Computed band gap and mean nearest-neighbour distance for crystals that contain indium

I calculated the band gap and mean nearest-neighbour distance of 13 crystals that contain indium with PBEsol+D3 in GPAW and list the results in the table below. Note on the mass column: these values follow from the formulas and were not computed.

```json
[
  {"crystal": "LaInN2", "structure": "P4/mmm", "band gap (eV)": 0.00, "mean nearest-neighbour distance (Å)": 2.455, "mean atomic mass (u)": 70.4},
  {"crystal": "InN", "structure": "wurtzite", "band gap (eV)": 0.00, "mean nearest-neighbour distance (Å)": 2.144, "mean atomic mass (u)": 64.4},
  {"crystal": "GaInTe2", "structure": "P-3m1", "band gap (eV)": 0.00, "mean nearest-neighbour distance (Å)": 2.658, "mean atomic mass (u)": 109.9},
  {"crystal": "InN", "structure": "zinc blende", "band gap (eV)": 0.00, "mean nearest-neighbour distance (Å)": 2.147, "mean atomic mass (u)": 64.4},
  {"crystal": "In2BiSb", "structure": "P-4m2", "band gap (eV)": 0.00, "mean nearest-neighbour distance (Å)": 2.824, "mean atomic mass (u)": 140.1},
  {"crystal": "InTe", "structure": "C2/m", "band gap (eV)": 0.00, "mean nearest-neighbour distance (Å)": 2.833, "mean atomic mass (u)": 121.2},
  {"crystal": "In2BAsP2", "structure": "Imm2", "band gap (eV)": 0.23, "mean nearest-neighbour distance (Å)": 2.176, "mean atomic mass (u)": 62.9},
  {"crystal": "Ga3InSe4", "structure": "P3m1", "band gap (eV)": 0.52, "mean nearest-neighbour distance (Å)": 2.490, "mean atomic mass (u)": 80.0},
  {"crystal": "InSe", "structure": "C2/m", "band gap (eV)": 0.58, "mean nearest-neighbour distance (Å)": 2.658, "mean atomic mass (u)": 96.9},
  {"crystal": "AlGaInN3", "structure": "P3m1", "band gap (eV)": 0.74, "mean nearest-neighbour distance (Å)": 1.953, "mean atomic mass (u)": 42.3},
  {"crystal": "In2CdS4", "structure": "spinel", "band gap (eV)": 1.34, "mean nearest-neighbour distance (Å)": 2.520, "mean atomic mass (u)": 67.2},
  {"crystal": "InBiS3", "structure": "R3c", "band gap (eV)": 1.39, "mean nearest-neighbour distance (Å)": 2.580, "mean atomic mass (u)": 84.0},
  {"crystal": "Al3InO6", "structure": "R3", "band gap (eV)": 3.73, "mean nearest-neighbour distance (Å)": 1.897, "mean atomic mass (u)": 29.2}
]
```

At the upper end of the mean nearest-neighbour distance values lies InTe with 2.833 Å. At the lower end lies Al3InO6 with 1.897 Å. I observe a tendency for the mean atomic mass to increase along with the mean nearest-neighbour distance, with some exceptions. An exception: In2BAsP2 has a larger mean nearest-neighbour distance than InN (wurtzite) (2.176 Å against 2.144 Å), yet its mean atomic mass of 62.9 u is lower than the 64.4 u of InN (wurtzite).